What you see in the table are the volume per atom, formation energy and density of states near the Fermi level of 21 crystals of three elements, calculated with PBEsol using VASP 6.6.1.

<table>
<tr><th>crystal</th><th>structure</th><th>volume per atom (Å³)</th><th>formation energy (eV/atom)</th><th>DOS within 0.2 eV of the Fermi level (states/eV per atom)</th></tr>
<tr><td>Pt6Si2Ge</td><td>P-62m</td><td>14.702</td><td>-0.555</td><td>0.20</td></tr>
<tr><td>Cu2AgSn</td><td>R3m</td><td>15.453</td><td>0.065</td><td>0.22</td></tr>
<tr><td>LiCu2Si</td><td>Heusler</td><td>11.496</td><td>-0.253</td><td>0.22</td></tr>
<tr><td>Al3CoAg</td><td>P3m1</td><td>15.111</td><td>-0.305</td><td>0.27</td></tr>
<tr><td>Mg3Ni4Si3</td><td>Pm</td><td>13.988</td><td>-0.426</td><td>0.27</td></tr>
<tr><td>CuAu2Sn</td><td>P2_1/m</td><td>17.202</td><td>-0.068</td><td>0.28</td></tr>
<tr><td>NaAg4As2</td><td>R-3m</td><td>19.493</td><td>-0.049</td><td>0.30</td></tr>
<tr><td>Ni3PtSi4</td><td>Cmmm</td><td>11.824</td><td>-0.353</td><td>0.33</td></tr>
<tr><td>HfCoB</td><td>P-62m</td><td>11.451</td><td>-0.726</td><td>0.35</td></tr>
<tr><td>LaVO3</td><td>cubic perovskite</td><td>11.333</td><td>-3.017</td><td>0.54</td></tr>
<tr><td>VWO4</td><td>Cmmm</td><td>10.398</td><td>-2.249</td><td>0.55</td></tr>
<tr><td>YCo2Si2</td><td>I4/mmm</td><td>14.210</td><td>-0.904</td><td>0.56</td></tr>
<tr><td>LaCoSi2</td><td>Cmcm</td><td>17.423</td><td>-0.801</td><td>0.61</td></tr>
<tr><td>Nb2VW3</td><td>Cmmm</td><td>15.741</td><td>-0.057</td><td>0.69</td></tr>
<tr><td>Y2AlNi2</td><td>Immm</td><td>18.163</td><td>-0.544</td><td>0.74</td></tr>
<tr><td>ZrFePb</td><td>Ima2</td><td>18.462</td><td>0.016</td><td>0.79</td></tr>
<tr><td>Sc2Hf2Al3</td><td>P6/mmm</td><td>19.226</td><td>-0.359</td><td>0.83</td></tr>
<tr><td>Mn3InC</td><td>Pm-3m</td><td>11.502</td><td>-0.047</td><td>0.87</td></tr>
<tr><td>Ti3Al2W3</td><td>R32</td><td>15.470</td><td>-0.157</td><td>1.12</td></tr>
<tr><td>CeNi2Si2</td><td>I4/mmm</td><td>15.010</td><td>-0.839</td><td>1.15</td></tr>
<tr><td>Mn2Fe3Co</td><td>P3m1</td><td>9.973</td><td>-0.013</td><td>1.33</td></tr>
</table>

The density of states near the Fermi level and the volume per atom seem unrelated for these crystals, at least in any way the table makes clear. Of all the crystals here, Mn2Fe3Co has the highest density of states near the Fermi level, at 1.33 states/eV per atom, and Pt6Si2Ge has the lowest, at 0.20 states/eV per atom. For VWO4 and YCo2Si2 the density of states near the Fermi level is almost equal, 0.55 states/eV per atom versus 0.56 states/eV per atom. The volume per atom is not: 10.398 Å³ versus 14.210 Å³.